# Formation energy and volume per atom for a set of crystals that contain titanium

This table lists the formation energy and volume per atom of 11 crystals that contain titanium, which I calculated with LAK in VASP. The column with the mean atomic mass comes from the formulas, not from the calculations.

```
crystal                    formation energy (eV/atom)  volume per atom (Å³)  mean atomic mass (u)
Ti2SiGeO8 (Imm2)                              −2.8315                  9.66                    27
HfTi4CrN6 (P3m1)                              −1.6152                 10.06                    42
TiSiC2 (P6_3mc)                               −0.1730                 11.96                    25
TiClF3 (cubic perovskite)                     −2.7451                 12.61                    28
BaSrTi2O6 (Fm-3m)                             −3.4672                 12.76                    42
Ti2SnPb3O9 (Pm)                               −2.3629                 13.48                    65
TiGeN2O (Cc)                                  −1.3462                 15.91                    33
Ti3Cu (Pm-3n)                                  0.0094                 16.06                    52
Ti3Au (Pm-3n)                                 −0.2914                 17.01                    85
Ti3Ag (Pm-3n)                                  0.1606                 17.60                    63
Ti3Hg (Pm-3n)                                  0.1037                 18.03                    86
```

The volume per atom ranges from 9.66 Å³ for Ti2SiGeO8 up to 18.03 Å³ for Ti3Hg. I see a tendency for crystals with a higher mean atomic mass to have a larger volume per atom too, with some exceptions. Compare HfTi4CrN6 with TiClF3. With 42 u against 28 u, HfTi4CrN6 has a higher mean atomic mass, yet its volume per atom of 10.06 Å³ is smaller than the 12.61 Å³ of TiClF3.

I should point out that these calculations say nothing about whether every crystal listed can actually be made. Some are known only on paper.